## Band gaps of crystals that contain bromine

Here are calculated band gaps for 10 crystals that contain bromine. The calculations were done with PBEsol in the unnamed code. The mean atomic mass needs no calculation and follows directly from each formula.

| crystal | structure | mean atomic mass (u) | band gap (eV) |
|---|---|---|---|
| RbBr | I4/mmm | 82.7 | 4.2 |
| RbBr | Imm2 | 82.7 | 4.0 |
| RbBr | Amm2 | 82.7 | 4.0 |
| BeBr2 | CdCl2 type | 56.3 | 3.8 |
| BiBr3 | C2/m | 112.2 | 2.8 |
| HgBr | I4/mmm | 140.2 | 1.9 |
| SnBr2 | P-3m1 | 92.8 | 1.8 |
| ScBr | rock salt | 62.4 | 0.0 |
| MnBr3 | ReO3 type | 73.7 | 0.0 |
| Ce3CoBr3 | Pm-3m | 102.7 | 0.0 |

Mean band gap: 4.1 eV for the 3 crystals that contain rubidium, 1.5 eV for all others. I see no clear relation between band gap and mean atomic mass in this table.